### Crystals of two elements: densities of states at the Fermi level

Calculated densities of states at the Fermi level of 12 crystals of two elements (LDA (VWN), FLEUR). Before these calculations, each structure was relaxed with PBE. Mean atomic masses follow from the formulas, not from the calculations.

```
crystal	structure	DOS at the Fermi level (states/eV per atom)	mean atomic mass (u)
Fe3Pt2	Immm	0.96	112
TaZn2	cubic Laves	0.39	104
TaN	rock salt	0.37	97
HfN	rock salt	0.32	96
Pd4C	Pm-3m	0.83	88
GaAs	NiAs type	0.44	72
TiNb	CsCl type	2.06	70
TiNb	Pmmn	1.05	70
InN	rock salt	0.01	64
Mn2Fe3	C2/m	1.61	55
ZrN	rock salt	0.34	53
VN	P4/nmm	0.78	32
```

The highest density of states at the Fermi level belongs to TiNb (CsCl type), at 2.06 states/eV per atom. The lowest density of states at the Fermi level belongs to InN, at 0.01 states/eV per atom. These entries show no clear dependence of the density of states at the Fermi level on the mean atomic mass. Mean density of states at the Fermi level: 0.36 states/eV per atom for the 5 crystals that contain nitrogen, 1.05 states/eV per atom for the rest.